## Table of effective electron mass, volume per atom and band gap for crystals that contain caesium

We calculate the effective electron mass, volume per atom and band gap of 14 crystals that contain caesium with PBE in SIESTA, and the table below gives the results.

\begin{tabular}{lrrrr}
\hline
crystal & structure & electron mass (mₑ) & volume per atom (Å³) & band gap (eV) \\
\hline
Cs2NaYF6 & Fm-3m & 0.45 & 19.1 & 6.96 \\
CsNaCl2 & Cmcm & 0.40 & 31.1 & 4.78 \\
CsKCl2 & Cmcm & 0.43 & 35.8 & 4.57 \\
Cs4BaBr6 & R-3c & 0.37 & 47.3 & 4.38 \\
Cs2Ba2Br3Cl3 & P-4m2 & 0.39 & 45.2 & 4.14 \\
CsPbF3 & cubic perovskite & 0.44 & 23.6 & 2.96 \\
CsLaMoO5 & P4/nmm & 9.18 & 19.5 & 2.89 \\
Cs2AlInBrCl5 & I4mm & 0.40 & 32.1 & 2.59 \\
Cs4In3TlI8 & P-3m1 & 0.39 & 51.5 & 2.52 \\
CsBrF & I4/mmm & 1.50 & 30.5 & 2.40 \\
Cs2Pb2Br3Cl3 & P-4m2 & 0.25 & 40.6 & 1.97 \\
Cs2KInI6 & Fm-3m & 0.31 & 48.2 & 1.15 \\
Cs4AuRhC4 & P-3m1 & 0.41 & 30.2 & 0.92 \\
Cs2Sn2Br3Cl3 & P-4m2 & 0.16 & 38.5 & 0.81 \\
\hline
\end{tabular}

Cs4In3TlI8 has the largest volume per atom in the table, 51.5 Å³, and Cs2NaYF6 has the smallest volume per atom, 19.1 Å³. As a tendency, the table pairs a larger effective electron mass with a smaller volume per atom. Cs4In3TlI8 and Cs2Sn2Br3Cl3 go against this tendency. The effective electron mass of Cs4In3TlI8 is larger (0.39 mₑ against 0.16 mₑ), yet its volume per atom is larger (51.5 Å³ against 38.5 Å³). We split the table into the 3 crystals that contain fluorine and the others. The mean volume per atom is 24.4 Å³ for the first group and 38.2 Å³ for the second. Calculations like these cannot tell whether every listed crystal can be made, and some exist only on paper.